Calculations with PBE+D4 in CP2K supply the ionisation energy, band gap and electron affinity of the 18 films with (11-20) faces shown below. Before these calculations, the structures were relaxed with a different method, PBE.

| crystal | crystal structure | film | ionisation energy (eV) | band gap (eV) | electron affinity (eV) |
|---|---|---|---|---|---|
| TeO3(11-20) | R-3c | 7.6 Å | 8.613 | 0.294 | 8.32 |
| GaBPN(11-20) | R3m | 4.8 Å | 5.227 | 0.479 | 4.75 |
| Ga2SbP(11-20) | R3m | 6.2 Å | 4.905 | 0.179 | 4.73 |
| Hg2SeS(11-20) | P3m1 | 8.7 Å | 5.631 | 0.911 | 4.72 |
| CuSi2P3(11-20) | P3m1 | 3.7 Å | 5.499 | 0.847 | 4.65 |
| Sb(11-20) | R-3m | 6.6 Å | 4.814 | 0.288 | 4.53 |
| AlGaPN(11-20) | R3m | 8.7 Å | 4.659 | 0.260 | 4.40 |
| Al5As3P2(11-20) | R3m | 8.0 Å | 5.444 | 1.274 | 4.17 |
| GaInAsP(11-20) | R3m | 10.3 Å | 5.077 | 0.948 | 4.13 |
| MgHg2SeS2(11-20) | P3m1 | 4.3 Å | 6.009 | 2.139 | 3.87 |
| NaAuTe(11-20) | P6_3/mmc | 7.1 Å | 4.992 | 1.390 | 3.60 |
| AlGa3SbAs3(11-20) | P3m1 | 4.1 Å | 5.310 | 1.723 | 3.59 |
| GaCuAsBr(11-20) | R3m | 4.1 Å | 5.252 | 1.724 | 3.53 |
| In2AsP(11-20) | R3m | 4.3 Å | 5.221 | 1.740 | 3.48 |
| SrMg2Bi2(11-20) | P-3m1 | 4.8 Å | 4.597 | 1.378 | 3.22 |
| BaCd2Sb2(11-20) | P-3m1 | 9.7 Å | 3.792 | 0.680 | 3.11 |
| BaMg2P2(11-20) | P-3m1 | 11.0 Å | 4.049 | 1.198 | 2.85 |
| LuAlO3(11-20) | R3c | 7.9 Å | 6.112 | 3.576 | 2.54 |

A tendency is apparent: the band gap is mostly smaller in those crystals where the electron affinity is larger. The tendency does not hold for MgHg2SeS2(11-20) and BaMg2P2(11-20). With an electron affinity of 3.87 eV, MgHg2SeS2(11-20) lies above BaMg2P2(11-20) at 2.85 eV, yet the band gap of MgHg2SeS2(11-20) is larger, with 2.139 eV against 1.198 eV.